The following table holds calculated maximum atomic spin moment and gap between filled and empty levels for 13 point defects in crystals that contain indium. We run all calculations with SCAN in VASP. A relaxation with r2SCAN provides the crystal structures for these calculations.

```
crystal	crystal structure	defect	max. spin moment of an atom (μB)	gap between filled and empty levels (eV)
Al3InN4	P-43m	N vacancy, cell of 31 atoms	0.07	0.00
AlIn4As5	R3m	In vacancy (site 2 of 4), cell of 29 atoms	0.14	0.00
Ga4InN5	I-4	Ga interstitial, cell of 31 atoms	0.14	0.12
GaInN2	P3m1	Hg-doped, cell of 36 atoms	0.17	0.00
In3AsP2	Pmm2	As interstitial, cell of 25 atoms	0.24	0.02
AlGaIn2N4	I-4	25% Cd	0.25	0.00
In2O3	R-3c	25% Li	0.37	0.00
Al2InN3	P3m1	25% Pb	0.41	0.00
ScGa2InO6	R3	Ga vacancy (site 2 of 2), cell of 39 atoms	0.54	0.67
Al3InO6	R3	Al vacancy (site 2 of 3), cell of 39 atoms	0.55	0.13
AlIn3N4	P3m1	In vacancy (site 3 of 3), cell of 31 atoms	0.57	0.41
ScAl2InN4	P3m1	Sc vacancy, cell of 31 atoms	0.57	0.14
InBO3	R-3c	4.17% N	0.61	2.06
```

Most crystals that have a larger maximum atomic spin moment also show a larger gap between filled and empty levels. The tendency does not hold for In2O3 with 25% Li and the Ga interstitial in Ga4InN5. With 0.37 μB against 0.14 μB, In2O3 with 25% Li has the larger maximum atomic spin moment, yet its gap between filled and empty levels (0.00 eV) is smaller than that of the Ga interstitial in Ga4InN5 (0.12 eV). Averaging the maximum atomic spin moment gives 0.52 μB over the 4 crystals that contain oxygen and 0.28 μB over the others. For maximum atomic spin moment, the values run between 0.07 μB for the N vacancy in Al3InN4 and 0.61 μB for InBO3 with 4.17% N.